Calculations with PBEsol in VASP gave the effective electron mass, volume per atom and maximum zone-centre phonon frequency without LO shift of 20 crystals that contain indium, which are collected in the table.

<table>
<tr><th>crystal</th><th>electron mass (mₑ)</th><th>volume per atom (Å³)</th><th>max. phonon at Γ, no LO shift (cm⁻¹)</th></tr>
<tr><td>TiInAu (half-Heusler)</td><td>0.554</td><td>20.34</td><td>199.40</td></tr>
<tr><td>Sc2AlInN4 (Pmm2)</td><td>0.541</td><td>10.92</td><td>659.32</td></tr>
<tr><td>Al4InN5 (R-3m)</td><td>0.479</td><td>9.13</td><td>786.10</td></tr>
<tr><td>ScInO3 (C2/m)</td><td>0.407</td><td>12.60</td><td>648.96</td></tr>
<tr><td>ScGaInN3 (P3m1)</td><td>0.370</td><td>11.06</td><td>620.85</td></tr>
<tr><td>Al3In2P5 (R3m)</td><td>0.350</td><td>22.33</td><td>450.48</td></tr>
<tr><td>Al3In2P5 (Imm2)</td><td>0.329</td><td>22.25</td><td>437.02</td></tr>
<tr><td>Na2ScInO4 (P-3m1)</td><td>0.310</td><td>14.66</td><td>611.23</td></tr>
<tr><td>Y2ScInN4 (I-4m2)</td><td>0.288</td><td>13.17</td><td>478.25</td></tr>
<tr><td>LiInTe2 (I-42d)</td><td>0.192</td><td>32.43</td><td>328.50</td></tr>
<tr><td>InOF (R-3m)</td><td>0.191</td><td>11.86</td><td>476.57</td></tr>
<tr><td>ScAlIn2N4 (P3m1)</td><td>0.174</td><td>13.90</td><td>719.53</td></tr>
<tr><td>LiInSe2 (P-4m2)</td><td>0.152</td><td>25.65</td><td>356.99</td></tr>
<tr><td>Ga3InP4 (P-43m)</td><td>0.119</td><td>21.35</td><td>356.79</td></tr>
<tr><td>In2CdTe4 (I-4)</td><td>0.083</td><td>34.51</td><td>173.46</td></tr>
<tr><td>Al3InSb2As2 (Pmm2)</td><td>0.074</td><td>27.24</td><td>346.39</td></tr>
<tr><td>GaInN2 (Pmc2_1)</td><td>0.068</td><td>13.29</td><td>646.47</td></tr>
<tr><td>AlGaIn4N6 (Cm)</td><td>0.063</td><td>13.83</td><td>661.37</td></tr>
<tr><td>Ga3In3AsP5 (P3m1)</td><td>0.057</td><td>23.14</td><td>369.23</td></tr>
<tr><td>Ga2In3AsP4 (Imm2)</td><td>0.052</td><td>23.70</td><td>343.20</td></tr>
</table>

A larger volume per atom mostly goes together with a lower maximum zone-centre phonon frequency without LO shift in this table. An exception is found in ScAlIn2N4 and ScGaInN3: the volume per atom of ScAlIn2N4 is larger (13.90 Å³ against 11.06 Å³), but its maximum zone-centre phonon frequency without LO shift of 719.53 cm⁻¹ is higher than the 620.85 cm⁻¹ of ScGaInN3. The highest maximum zone-centre phonon frequency without LO shift in the table is that of Al4InN5, at 786.10 cm⁻¹, and the lowest is that of In2CdTe4, at 173.46 cm⁻¹.